Defect formation energy and outward shift of the neighbours computed for point defects in crystals that contain tin

Calculated defect formation energy and outward shift of the neighbours of 10 point defects in crystals that contain tin (PET-OMat-S, UPET 0.3.1).

```
crystal     crystal structure                                                defect  defect formation energy (eV)  mean outward shift of neighbours (Å)
Zn2GeSnO6                  R3     Sn-on-Zn antisite (site 2 of 2), cell of 40 atoms                          2.02                                  0.23
RbKSn2O3                 R-3m                           K vacancy, cell of 27 atoms                          1.94                                  0.17
SiSn3S8                     –      S vacancy (site 2 of 3), sheet, cell of 23 atoms                          1.24                                  0.10
HfSnO4                   Cmmm                   Sn-on-Hf antisite, cell of 24 atoms                          5.80                                  0.01
Ba3Hf2SnO9              P-3m1                   Sn-on-Hf antisite, cell of 30 atoms                          6.00                                  0.01
SnPb4TeSe4                 Cm     Sn-on-Se antisite (site 2 of 4), cell of 30 atoms                          2.46                                  0.00
Ti3Sn              Cu3Au type                          Sn vacancy, cell of 31 atoms                          3.38                                 −0.02
In2SnTe                 I-42d                   Sn-on-Te antisite, cell of 32 atoms                          1.39                                 −0.13
Zr3Sn                   Fm-3m                          Sn vacancy, cell of 31 atoms                          2.45                                 −0.19
SiGeSn2                  P3m1  Ge vacancy (next to 3 Si and 1 Sn), cell of 31 atoms                          1.72                                 −0.52
```

The highest defect formation energy belongs to the Sn-on-Hf antisite in Ba3Hf2SnO9, at 6.00 eV. The lowest defect formation energy belongs to the S vacancy in SiSn3S8, at 1.24 eV. Here the defect formation energy says little about the outward shift of the neighbours. Mean defect formation energy: 3.94 eV for the 4 crystals that contain oxygen, 2.11 eV for the rest.